Mean nearest-neighbour distance and band gap of films with (0001) faces that contain germanium

The following table gives calculated values for the mean nearest-neighbour distance and band gap of 6 films with (0001) faces that contain germanium. All values come from PBE calculations performed in the unnamed code.

```json
[
  {"crystal": "TiGe(0001)", "crystal structure": "P6_3/mmc", "film": "10.1 Å", "mean nearest-neighbour distance (Å)": 2.52, "band gap (eV)": 0.000},
  {"crystal": "Al3Ge2(0001)", "crystal structure": "–", "film": "12 Å, Ge at the surface", "mean nearest-neighbour distance (Å)": 2.84, "band gap (eV)": 0.000},
  {"crystal": "Li2AgGe(0001)", "crystal structure": "R-3m", "film": "14.4 Å", "mean nearest-neighbour distance (Å)": 2.60, "band gap (eV)": 0.000},
  {"crystal": "Ge3N4(0001)", "crystal structure": "P6_3/m", "film": "7.8 Å", "mean nearest-neighbour distance (Å)": 1.81, "band gap (eV)": 0.702},
  {"crystal": "Mg2TiGeO6(0001)", "crystal structure": "–", "film": "9 Å, Ge at the surface", "mean nearest-neighbour distance (Å)": 1.84, "band gap (eV)": 3.456},
  {"crystal": "MgGeO3(0001)", "crystal structure": "R-3", "film": "13.9 Å", "mean nearest-neighbour distance (Å)": 1.92, "band gap (eV)": 3.627}
]
```

As a rule, those crystals whose band gap is larger have a mean nearest-neighbour distance that is smaller. An exception is MgGeO3(0001) compared with Ge3N4(0001). Its band gap is larger: 3.627 eV versus 0.702 eV. Its mean nearest-neighbour distance is larger: 1.92 Å versus 1.81 Å.